## Calculated band gaps of crystals that contain tellurium

Calculations with r2SCANh in VASP have given us the band gaps of 10 crystals that contain tellurium, which are set out in the table below. Before these calculations, the crystal structures had been relaxed with HSE06. The mean atomic mass depends only on the formula, so it is not an outcome of the calculations.

```
crystal         structure  mean atomic mass (u)  band gap (eV)
PbTe            rock salt                   167            1.5
GePb3Te4              R3m                   151            1.4
GePbTe2                Pm                   134            1.2
ScAuTe2              R-3m                   124            1.1
CdTe             wurtzite                   120            1.7
Ge3PbTe4               Cm                   117            1.1
Ge3PbTe4               Pm                   117            1.1
AlGaAg2Te4             Pc                   103            1.6
Al2GaCd3Sb3Te3         Cm                   101            1.5
AlGaCu2Te4             Pc                    92            1.5
```

On average, the band gap is 1.2 eV among the 4 crystals that contain germanium, compared with 1.5 eV among the rest of the table. Within this set, the mean atomic mass does not follow the band gap in any recognisable way.